The table below lists the ionisation energy, electron affinity and layer spacing of 8 sheets that contain tin, calculated with rev-vdW-DF2 in VASP.

```
crystal      form  ionisation energy (eV)  electron affinity (eV)  layer spacing (Å)
MgSnO2   2 layers                    5.10                     3.8            10.4370
MoSnO5   2 layers                    8.46                     6.1             7.0859
V2Sn3O8  2 layers                    5.81                     3.7             6.7043
Hf2SnS6  2 layers                    6.70                     5.8             5.8972
SnS2     3 layers                    6.85                     5.5             5.8662
SnS      5 layers                    4.60                     3.7             5.6631
Sn2PbO3  2 layers                    4.67                     3.2             5.0144
SnF4     2 layers                   10.89                     7.4             3.9849
```

- MgSnO2 has the largest layer spacing in the table, at 10.4370 Å, and SnF4 the smallest, at 3.9849 Å.
- Knowing the electron affinity of a crystal in this table tells you little about its layer spacing.
- For the 4 crystals that contain oxygen, the mean layer spacing is 7.3104 Å, while the other crystals average 5.3529 Å.